### Results for crystals that contain tungsten, density of states near the Fermi level and Fermi velocity

For 10 crystals that contain tungsten, density of states near the Fermi level and Fermi velocity were computed with LDA+SOC, using GPAW 26.7.0, and are collected below. Structures were relaxed beforehand with r2SCAN. The mean atomic mass follows from the formula alone and is not an output of the runs.

```json
[
  {"crystal": "NbW", "structure": "Cmmm", "DOS within 0.2 eV of the Fermi level (states/eV per atom)": 0.61, "mean atomic mass (u)": 138.4, "mean Fermi velocity (×10⁵ m/s)": 7.5},
  {"crystal": "NbW3", "structure": "Cmmm", "DOS within 0.2 eV of the Fermi level (states/eV per atom)": 0.41, "mean atomic mass (u)": 161.1, "mean Fermi velocity (×10⁵ m/s)": 7.0},
  {"crystal": "WMo", "structure": "Cmme", "DOS within 0.2 eV of the Fermi level (states/eV per atom)": 0.57, "mean atomic mass (u)": 139.9, "mean Fermi velocity (×10⁵ m/s)": 6.8},
  {"crystal": "NbW", "structure": "Cmme", "DOS within 0.2 eV of the Fermi level (states/eV per atom)": 0.65, "mean atomic mass (u)": 138.4, "mean Fermi velocity (×10⁵ m/s)": 5.9},
  {"crystal": "TaW", "structure": "Cmme", "DOS within 0.2 eV of the Fermi level (states/eV per atom)": 0.72, "mean atomic mass (u)": 182.4, "mean Fermi velocity (×10⁵ m/s)": 5.4},
  {"crystal": "VWB2", "structure": "Amm2", "DOS within 0.2 eV of the Fermi level (states/eV per atom)": 0.45, "mean atomic mass (u)": 64.1, "mean Fermi velocity (×10⁵ m/s)": 4.5},
  {"crystal": "NiW", "structure": "P4/mmm", "DOS within 0.2 eV of the Fermi level (states/eV per atom)": 0.92, "mean atomic mass (u)": 121.3, "mean Fermi velocity (×10⁵ m/s)": 4.0},
  {"crystal": "TaWAs2", "structure": "Pmm2", "DOS within 0.2 eV of the Fermi level (states/eV per atom)": 0.42, "mean atomic mass (u)": 128.7, "mean Fermi velocity (×10⁵ m/s)": 4.0},
  {"crystal": "CuRuWMo", "structure": "Pmm2", "DOS within 0.2 eV of the Fermi level (states/eV per atom)": 0.76, "mean atomic mass (u)": 111.1, "mean Fermi velocity (×10⁵ m/s)": 3.8},
  {"crystal": "AlWMo", "structure": "I4mm", "DOS within 0.2 eV of the Fermi level (states/eV per atom)": 0.78, "mean atomic mass (u)": 102.3, "mean Fermi velocity (×10⁵ m/s)": 3.4}
]
```

The highest Fermi velocity in the table belongs to NbW (Cmmm) (7.5 ×10⁵ m/s), the lowest Fermi velocity to AlWMo (3.4 ×10⁵ m/s). On the whole, mean atomic mass and Fermi velocity rise together. Where the mean atomic mass is higher, the Fermi velocity is mostly higher too. An exception is TaW against NbW (Cmmm). Its mean atomic mass is higher (182.4 u against 138.4 u), yet its Fermi velocity is lower (5.4 ×10⁵ m/s against 7.5 ×10⁵ m/s). Those that contain niobium, 3 in number, average a Fermi velocity of 6.8 ×10⁵ m/s. For the other crystals the mean is 4.6 ×10⁵ m/s.